### Density of states near the Fermi level and work function of films with (010) faces

The density of states near the Fermi level and work function in this table were calculated for 13 films with (010) faces with r2SCAN. The calculations were run in VASP. All structures used here had first been relaxed with PBEsol.

```
crystal,crystal structure,film,DOS within 0.2 eV of the Fermi level (states/eV per atom),work function (eV)
CoNi2Pt2(010),Imm2,7.2 Å,0.96,5.1
Zr3Ru2WSi3(010),Amm2,5.9 Å,0.87,4.0
Ta2NbW3Si3(010),–,"9 Å, Nb at the surface",0.81,3.8
WSiC2(010),Pmn2_1,13.3 Å,0.73,4.7
CoNiB2(010),Amm2,4.3 Å,0.60,4.8
ZrTiSi4(010),Amm2,7.2 Å,0.60,4.4
TiB(010),Pnma,9.1 Å,0.56,3.9
TiPdSi2(010),Pmn2_1,11.4 Å,0.55,4.6
PdPtSi2(010),Pmc2_1,12.0 Å,0.46,4.8
Al4Cu5Ir(010),C2/m,8.0 Å,0.41,4.8
WMoO4(010),Cmmm,7.0 Å,0.40,5.5
Ta2Se2O3(010),–,"13 Å, Se at the surface",0.39,4.4
Al3Ag(010),R-3m,5.8 Å,0.37,4.3
```

The density of states near the Fermi level ranges from 0.37 states/eV per atom for Al3Ag(010) to 0.96 states/eV per atom for CoNi2Pt2(010). The work function does not follow the density of states near the Fermi level in any clear way here.